Below are 10 crystals of space group P-62m with their minimum optical phonon frequency, elastic constant C33, Young's modulus and Poisson's ratio. Each value was computed in the unnamed code at the r2SCAN level.

| crystal | min. optical phonon at Γ (cm⁻¹) | C33 (GPa) | Young's modulus (GPa) | Poisson's ratio |
|---|---|---|---|---|
| TaW2N3 | 118.2 | 781 | 504 | 0.28 |
| TaMo2N3 | 164.3 | 788 | 479 | 0.28 |
| Ta2VN3 | 189.6 | 700 | 479 | 0.25 |
| Ta2WN3 | 151.4 | 642 | 390 | 0.31 |
| Fe6Ge2C | 75.2 | 277 | 202 | 0.32 |
| ThNa2F6 | -56.0 | 159 | 66 | 0.32 |
| ThK2F6 | 68.1 | 136 | 57 | 0.31 |
| ThRb2F6 | 52.8 | 125 | 54 | 0.31 |
| ThCs2F6 | 41.6 | 117 | 48 | 0.32 |
| Mg3ZnIn2 | 69.0 | 93 | 36 | 0.37 |

Top of the range in minimum optical phonon frequency: Ta2VN3, 189.6 cm⁻¹. Bottom: ThNa2F6, -56.0 cm⁻¹. A higher elastic constant C33 usually goes with a higher minimum optical phonon frequency in this table. Compare ThNa2F6 and Mg3ZnIn2. ThNa2F6 has the higher elastic constant C33, 159 GPa against 93 GPa. Its minimum optical phonon frequency, -56.0 cm⁻¹, is still lower than the 69.0 cm⁻¹ of Mg3ZnIn2. Among the 4 crystals that contain tantalum, the mean minimum optical phonon frequency is 155.9 cm⁻¹. Among the others it is 41.8 cm⁻¹. In this table, imaginary frequencies are written as negative numbers. A structure with an imaginary frequency is not stable in this form.